### Band gaps for a set of crystals that contain zinc

This table summarizes band gaps of 15 crystals that contain zinc, as computed at the r2SCAN+rVV10 level with VASP. Crystal structures were relaxed beforehand with PBEsol. The formula alone determines the mean atomic mass listed in the table.

| crystal | mean atomic mass (u) | band gap (eV) |
|---|---|---|
| ZnCoTe2 (R3m) | 95 | 0.00 |
| ZnFeTe2 (R3m) | 94 | 0.00 |
| Zn2CrAu (P4/mmm) | 95 | 0.00 |
| ZnTe (rock salt) | 96 | 0.00 |
| Zn13Fe (C2/m) | 65 | 0.00 |
| ZnCo2Ge (Heusler) | 64 | 0.00 |
| Ba2ZnN2 (I4/mmm) | 74 | 0.63 |
| Zn2TeS (R3m) | 73 | 0.76 |
| SrZnAsF (P4/nmm) | 62 | 1.07 |
| ZnCdSeS (R3m) | 72 | 1.09 |
| Zn3CdHgS5 (R3m) | 67 | 1.24 |
| CdZnS2 (P3m1) | 60 | 1.81 |
| Zn2SeS (R3m) | 60 | 2.06 |
| CaZnO2 (Pmmn) | 34 | 3.09 |
| Mg5ZnO6 (C2/m) | 24 | 4.32 |

Crystals with a larger band gap tend to have a lower mean atomic mass. An exception is Zn2TeS, whose band gap of 0.76 eV exceeds that of ZnCo2Ge (0.00 eV), yet whose mean atomic mass (73 u) is higher than that of ZnCo2Ge (64 u). Crystals that contain tellurium (4 in total) have a mean band gap of 0.19 eV, against 1.39 eV for the others.